Band gap and density across crystals that contain sodium

Values for band gap and density of 11 crystals that contain sodium come from r2SCAN calculations run in VASP.

| crystal | band gap (eV) | density (g/cm³) |
|---|---|---|
| Na2AlBSe4 (I-4) | 3.351 | 3.6 |
| NaPF6 (Fm-3m) | 8.401 | 2.4 |
| Na2SrPbS4 (I-42m) | 2.060 | 3.7 |
| NaMgAlSe3 (C2/c) | 1.900 | 3.5 |
| NaO (P4_2/mmc) | 0.000 | 2.0 |
| NaFeSn2O6 (C2/c) | 1.561 | 4.9 |
| BaNaTiBiO6 (F-43m) | 1.148 | 6.4 |
| Na2V3TeS6 (P-62m) | 0.000 | 3.8 |
| Na2LiF4 (spinel) | 0.000 | 2.4 |
| KNaNiF4 (I4mm) | 3.381 | 3.4 |
| Na2ScTlCl6 (P4/mmm) | 0.000 | 2.6 |

BaNaTiBiO6 tops the table in density with 6.4 g/cm³, while NaO sits at the bottom with 2.0 g/cm³. In this set, the density shows no clear trend with the band gap. Mean density: 4.4 g/cm³ for the 3 crystals that contain oxygen, 3.2 g/cm³ for the others.